Listed below are 9 films that contain gallium with their band gap and electron affinity, all calculated with HSE06 using VASP 6.6.1. The geometries used here come from an earlier relaxation with r2SCAN.

\begin{tabular}{lrrrr}
\hline
crystal & crystal structure & film & band gap (eV) & electron affinity (eV) \\
\hline
GaCuSe2(110) & I-42d & 7.9 Å & 2.19 & 3.658 \\
GaIn3Te2Se2(100) & C2 & 4.1 Å & 2.08 & 3.643 \\
GaHgSbTe(11-20) & R3m & 4.4 Å & 1.84 & 3.629 \\
Al3GaIn2As3P3(010) & Cm & 18.2 Å & 1.80 & 3.860 \\
Ga2InSbAs2(100) & Imm2 & 8.4 Å & 1.54 & 3.565 \\
GaTlSe2(100) & I4/mcm & 8.0 Å & 1.52 & 4.854 \\
GaAs(001) & Pa-3 & 10.4 Å & 1.23 & 3.913 \\
GaIn4As5(11-20) & R3m & 6.4 Å & 1.01 & 4.312 \\
GaIn2Sb3(010) & Imm2 & 6.8 Å & 0.63 & 4.233 \\
\hline
\end{tabular}

The values of electron affinity span from 4.854 eV for GaTlSe2(100) down to 3.565 eV for Ga2InSbAs2(100). As a tendency, the electron affinity and the band gap move in opposite directions. The tendency does not hold for GaCuSe2(110) and Ga2InSbAs2(100). Although GaCuSe2(110) has a larger electron affinity, 3.658 eV against 3.565 eV, its band gap of 2.19 eV is larger than the 1.54 eV of Ga2InSbAs2(100).